For 6 crystals of space group P4mm that contain tin, the density of states near the Fermi level and lattice parameter a were calculated with r2SCAN using the unnamed code, and the results are given below.

| crystal | DOS within 0.2 eV of the Fermi level (states/eV per atom) | a (Å) |
|---|---|---|
| Cu3Sn2Bi3 | 0.46 | 3.395 |
| Ge2Sn2TeO | 0.49 | 3.611 |
| In3Cu3Sn2 | 0.38 | 3.167 |
| Cu3Ag3Sn2 | 0.27 | 3.287 |
| Ga3Cu3Sn2 | 0.37 | 3.067 |
| YbWSnO6 | 0.66 | 3.883 |

At 0.66 states/eV per atom, the density of states near the Fermi level of YbWSnO6 is the highest in the table. The lowest is that of Cu3Ag3Sn2, at 0.27 states/eV per atom. Where the lattice parameter a is larger, the density of states near the Fermi level is mostly higher too. Cu3Ag3Sn2 and In3Cu3Sn2 go against this tendency. The lattice parameter a of Cu3Ag3Sn2 is larger (3.287 Å against 3.167 Å), yet its density of states near the Fermi level is lower: 0.27 states/eV per atom against 0.38 states/eV per atom.